For 17 crystals of space group C2/m that contain nitrogen, the table gives the bulk modulus, formation energy, shear modulus and volume per atom. The values come from calculations with PET-MAD-S 1.6+D3(BJ), carried out in UPET.

```
crystal    bulk modulus (GPa)  formation energy (eV/atom)  shear modulus (GPa)  volume per atom (Å³)
Sr2InSbN4                 138                     -0.4361                   78                14.255
ScBiN2                    150                     -0.6876                  100                13.850
Sr2NbInN4                 155                     -0.8955                   93                13.947
Sr2TaInN4                 161                     -0.9712                   98                13.871
YScN2                     164                     -2.1288                  138                12.908
Y6ScAlN8                  164                     -1.9214                  109                13.364
Y2Sc2InN5                 167                     -1.7250                  119                12.828
Y6AlGaN8                  170                     -1.6746                   88                13.018
Y2ScInN4                  174                     -1.6055                  109                13.147
Y2Sc5N7                   178                     -2.1963                  151                12.110
YSc2InN4                  179                     -1.6487                  123                12.357
YSc5N6                    190                     -2.2371                  161                11.683
Sc4InN5                   196                     -1.8450                  146                11.416
Sc5In2N7                  199                     -1.6493                  137                11.528
Sc5InN6                   199                     -1.9240                  151                11.363
YSc2Al2N5                 199                     -1.8025                  140                10.712
Sc4GaN5                   208                     -1.8806                  149                10.813
```

Among these crystals, Sr2InSbN4 reaches the highest formation energy. The crystal with the lowest formation energy is YSc5N6. Where the shear modulus is higher, the formation energy is usually lower.

The tendency does not hold for Sc5In2N7 and Y6ScAlN8. Although the shear modulus is higher for Sc5In2N7, at 137 GPa compared with 109 GPa, its formation energy of -1.6493 eV/atom is higher than the -1.9214 eV/atom of Y6ScAlN8. For the 3 crystals that contain strontium, the mean formation energy is -0.7676 eV/atom. It is -1.7805 eV/atom for all other crystals.